**Computed values of distance to the site's neighbours and substitution energy: arsenic-doped crystals**

Listed below are 17 arsenic-doped crystals with their distance to the site's neighbours and substitution energy, as obtained from PBE calculations in VASP 6.6.1.

| crystal | crystal structure | defect | mean distance to neighbours (Å) | substitution energy (eV) |
|---|---|---|---|---|
| Al5GaN6 | P31m | As-doped, cell of 36 atoms | 2.2698 | 4.683 |
| WSi2C3 | P3m1 | As-doped, cell of 48 atoms | 2.2147 | 2.874 |
| ZnS | zinc blende | As-doped, cell of 32 atoms | 2.4089 | 2.516 |
| TiSiC2 | P6_3mc | As-doped, cell of 32 atoms | 2.3368 | 2.454 |
| Ag2O | P4_2/nnm | As-doped, −1.6% biaxial strain in the (001) plane, cell of 24 atoms | 2.4245 | 1.516 |
| Ni3Pd2Pt3Si4 | Pm | As-doped, cell of 24 atoms | 2.4981 | 1.293 |
| NiMoP | P-62m | As-doped, cell of 27 atoms | 2.3071 | 1.216 |
| S | P3_221 | As-doped, cell of 27 atoms | 2.2677 | 0.470 |
| GaP | zinc blende | As-doped, cell of 32 atoms | 2.4570 | 0.203 |
| Ga3SbP2 | P3m1 | As-doped, cell of 36 atoms | 2.5135 | 0.052 |
| In4SbP2N | P-4m2 | As-doped, cell of 32 atoms | 2.6401 | 0.049 |
| V6GaSi | Pm-3 | As-doped, cell of 32 atoms | 2.6692 | 0.048 |
| Si4Ge2SnC3 | R3m | As-doped, cell of 30 atoms | 2.3481 | 0.006 |
| CdSnSbP | R3m | As-doped, cell of 28 atoms | 2.6643 | -0.083 |
| Mo3Sb7 | Im-3m | As-doped, cell of 40 atoms | 2.8785 | -0.110 |
| ScCuSi | P-62m | As-doped, cell of 27 atoms | 2.6557 | -0.285 |
| In2TeC | R3m | As-doped, cell of 28 atoms | 2.7471 | -2.797 |

Of all entries, As-doped Al5GaN6 has the highest substitution energy, 4.683 eV, and As-doped In2TeC the lowest substitution energy, -2.797 eV. Crystals with a higher substitution energy tend to have a smaller distance to the site's neighbours. The tendency does not hold in every case. Compare As-doped ZnS and As-doped S: the former has the higher substitution energy (2.516 eV against 0.470 eV), but its distance to the site's neighbours is larger (2.4089 Å against 2.2677 Å).

Neutral defects only. The reference for exchanged atoms is the pure elements.